The following table summarises the net spin moment per atom, surface energy and work function obtained so far for 10 films that contain boron. Every value comes from a calculation with PBE, run in Quantum ESPRESSO 7.5.

| crystal | crystal structure | film | net moment per atom (μB) | surface energy (J/m²) | work function (eV) |
|---|---|---|---|---|---|
| CrFeBP(100) | Pmn2_1 | 3.4 Å | 0.67 | 1.52 | 4.769 |
| MgFeB4(11-20) | P6/mmm | 9.0 Å | 0.25 | 1.77 | 4.261 |
| FeBC(10-10) | P6_3mc | 7.1 Å | 0.87 | 2.02 | 4.162 |
| YFe2B2(100) | I4/mmm | 3.6 Å | 0.75 | 2.19 | 3.240 |
| CoNiB(110) | Fmmm | 7.2 Å | 0.38 | 2.47 | 4.710 |
| FeB(001) | Pnma | 4.0 Å | 1.01 | 2.66 | 4.735 |
| FeCoB2(010) | P2_1/m | 9.0 Å | 0.26 | 3.03 | 5.068 |
| TiFeB2(100) | Pmn2_1 | 9.1 Å | 0.18 | 3.06 | 4.149 |
| MnB(001) | Pnma | 8.2 Å | 0.80 | 3.27 | 4.819 |
| NbMnB2(010) | Amm2 | 9.6 Å | 0.51 | 3.29 | 4.299 |

As far as this table shows, the net spin moment per atom and the work function vary independently of each other. Of all the entries, FeB(001) shows the largest net spin moment per atom, namely 1.01 μB, and TiFeB2(100) the smallest, namely 0.18 μB.